Here are calculated volume per atom and effective hole mass for 11 crystals that contain magnesium. The calculations were done with r2SCAN in the unnamed plane-wave code. The mean atomic mass needs no calculation and follows directly from each formula.

| crystal | structure | mean atomic mass (u) | volume per atom (Å³) | hole mass (mₑ) |
|---|---|---|---|---|
| Mg3Cd3As4 | P-43m | 71.0 | 24.41 | 0.159 |
| MgCd3Se4 | P-43m | 84.7 | 28.18 | 0.332 |
| MgZnTe2 | P3m1 | 86.2 | 31.17 | 0.345 |
| Mg2Cd2TeS3 | R3m | 62.2 | 26.24 | 0.348 |
| MgCd2Se3 | Cmc2_1 | 81.0 | 27.97 | 0.418 |
| MgPb2TeO6 | Fm-3m | 66.2 | 12.73 | 0.966 |
| Mg4Cd3O7 | C2/m | 39.0 | 11.08 | 1.243 |
| MgIn2O4 | spinel | 45.4 | 12.78 | 1.427 |
| Mg4Zn3O7 | C2/m | 29.0 | 9.48 | 1.430 |
| Mg6ZnO7 | R-3m | 23.1 | 9.35 | 1.638 |
| Mg3ZrSn2O9 | P-3m1 | 36.4 | 13.37 | 1.697 |

Effective hole mass ranges from 0.159 mₑ for Mg3Cd3As4 up to 1.697 mₑ for Mg3ZrSn2O9. As a rule, the higher the mean atomic mass, the smaller the effective hole mass, although the trend is not strict. MgZnTe2 does not fit the trend. Compared with Mg3Cd3As4, its mean atomic mass is higher (86.2 u against 71.0 u), while its effective hole mass is larger (0.345 mₑ against 0.159 mₑ). For the crystals that contain oxygen, 6 in all, the effective hole mass averages 1.400 mₑ. For the remaining ones it averages 0.320 mₑ.